### Calculated band gaps of crystals that contain nitrogen

Consider the 17 crystals that contain nitrogen in the table below, whose band gaps have been obtained from HSE06@PBE calculations run in GPAW 26.7.0. The calculations were done on structures relaxed beforehand with a separate method, PBE. Only the mean atomic mass does not stem from the calculations, since the formula already determines it.

<table>
<tr><th>crystal</th><th>structure</th><th>mean atomic mass (u)</th><th>band gap (eV)</th></tr>
<tr><td>Hf3Ge3N8</td><td>Pm</td><td>61.82</td><td>2.346</td></tr>
<tr><td>Y2In3BN6</td><td>Cm</td><td>51.43</td><td>1.179</td></tr>
<tr><td>AlGa2In2N5</td><td>I-4m2</td><td>46.61</td><td>1.539</td></tr>
<tr><td>Ca3In2N4</td><td>C2/c</td><td>45.10</td><td>1.780</td></tr>
<tr><td>YAl2In2N5</td><td>Cm</td><td>44.25</td><td>2.155</td></tr>
<tr><td>InAlN2</td><td>P4/mmm</td><td>42.45</td><td>2.162</td></tr>
<tr><td>Ga3AlN4</td><td>Cm</td><td>36.52</td><td>3.490</td></tr>
<tr><td>SiGe5N8</td><td>I-4</td><td>35.95</td><td>3.406</td></tr>
<tr><td>NaGe2N3</td><td>Cmc2_1</td><td>35.05</td><td>3.596</td></tr>
<tr><td>Mg3ZnSi2Sn2N8</td><td>C2</td><td>34.00</td><td>3.029</td></tr>
<tr><td>Al3InN4</td><td>P3m1</td><td>31.47</td><td>2.463</td></tr>
<tr><td>Si4GeSnN8</td><td>R3m</td><td>29.70</td><td>3.428</td></tr>
<tr><td>Si3Ge3N8</td><td>R3</td><td>29.59</td><td>4.326</td></tr>
<tr><td>YAl3N4</td><td>P3m1</td><td>28.23</td><td>3.429</td></tr>
<tr><td>YAl3B2N6</td><td>P3m1</td><td>22.96</td><td>3.473</td></tr>
<tr><td>MgSiN2</td><td>Pna2_1</td><td>20.10</td><td>5.327</td></tr>
<tr><td>NaNO3</td><td>R-3c</td><td>17.00</td><td>5.115</td></tr>
</table>

The band gap is largest for MgSiN2, at 5.327 eV, and smallest for Y2In3BN6, at 1.179 eV. There is a general tendency for the mean atomic mass to be lower in crystals whose band gap is larger, even if not every pair follows it. A case that runs against it is Ga3AlN4, whose band gap of 3.490 eV exceeds the 2.463 eV of Al3InN4, while its mean atomic mass of 36.52 u is higher than the value for Al3InN4, 31.47 u.